I calculated the change in volume per atom and distance to the site's neighbours of 11 nitrogen-doped crystals with PBE, using VASP 6.6.1, and collected the results in the table below.

| crystal | crystal structure | defect | change in volume (%) | mean distance to neighbours (Å) |
|---|---|---|---|---|
| LiO2 | Pnnm | N-doped, cell of 24 atoms | 12.311 | 1.211 |
| LaB4C2 | Amm2 | N-doped, cell of 28 atoms | 1.733 | 1.923 |
| LiMgVO4 | Cmcm | N-doped, cell of 28 atoms | 1.185 | 1.809 |
| SnSiO4 | Cmmm | N-doped, cell of 24 atoms | 1.014 | 1.798 |
| WMoO6 | P4mm | N-doped, cell of 32 atoms | 0.152 | 1.803 |
| CdO | rock salt | N-doped, cell of 32 atoms | 0.049 | 2.375 |
| WSiC2 | P6_3mc | N-doped, cell of 32 atoms | -0.594 | 2.006 |
| Ti3NbAl2C2 | P3m1 | N-doped, cell of 32 atoms | -0.718 | 2.098 |
| MoSiC2 | R3m | N-doped, cell of 28 atoms | -0.948 | 1.845 |
| ZnHgTeS | R3m | N-doped, cell of 32 atoms | -3.302 | 2.229 |
| Zn2CdS3 | R3 | N-doped, cell of 24 atoms | -3.973 | 2.042 |

The distance to the site's neighbours and the change in volume per atom tend to run against each other: where the distance to the site's neighbours is larger, the change in volume per atom is mostly smaller. Against this tendency, the change in volume per atom of N-doped LaB4C2 (1.733 %) is larger than that of N-doped WMoO6 (0.152 %), although N-doped LaB4C2 has a larger distance to the site's neighbours (1.923 Å against 1.803 Å). I split the table into the 5 crystals that contain oxygen and the others. The mean change in volume per atom is 2.942 % for the first group and -1.300 % for the second.